### Band gap and effective electron mass for crystals of four elements

This table collects 9 crystals of four elements together with their band gap and effective electron mass. The values come from calculations with SCAN, run in VASP. Before these calculations, the crystal structures had been relaxed with a different method, r2SCAN.

\begin{tabular}{lrr}
\hline
crystal & band gap (eV) & electron mass (mₑ) \\
\hline
MgZn2PbTe4 (P-4m2) & 0.93 & 0.2 \\
AlInB2N4 (Cm) & 1.29 & 0.3 \\
LaYAl2O6 (P4/mmm) & 3.69 & 0.5 \\
AlIn3Cu4O8 (P2/m) & 0.85 & 0.5 \\
AlInB2P4 (Amm2) & 0.72 & 0.5 \\
Si2GeSnO8 (P3m1) & 3.23 & 0.6 \\
Zr2HfTiO8 (Cm) & 3.32 & 1.0 \\
Ti4PdPt3Sn4 (P-43m) & 0.92 & 1.4 \\
BaScGeF (P4/nmm) & 0.88 & 2.3 \\
\hline
\end{tabular}

If you compare the effective electron mass with the band gap, no clear pattern shows up in this table. Of all the crystals in the table, BaScGeF has the largest effective electron mass, 2.3 mₑ, and MgZn2PbTe4 has the smallest, 0.2 mₑ. The 4 crystals that contain aluminium have a mean effective electron mass of 0.5 mₑ. For the others, the mean is 1.1 mₑ.